The band gaps given here for 8 crystals of space group C2/m are results of WC calculations carried out with SIESTA. Relaxation of the crystal structures had been carried out with PBEsol in advance. The mean atomic mass column follows directly from the formula, not from the calculations.

```
crystal,mean atomic mass (u),band gap (eV)
CdPb5Te6,159.50,0.273
CdPb5Se6,135.19,0.698
CdPb5S6,111.73,0.722
Fe9CoPt2,79.31,0.000
Co3Se4,70.38,0.000
Al5CoNi2Pt2,70.14,0.000
Ti2Ta4NbVB8,65.62,0.000
ZrHfTi2O8,41.12,2.079
```

The mean atomic mass and the band gap do not appear to be related in any clear way here. Replacing one element by the next in its group gives the series CdPb5S6 0.722 eV, CdPb5Se6 0.698 eV, CdPb5Te6 0.273 eV. The band gap decreases throughout.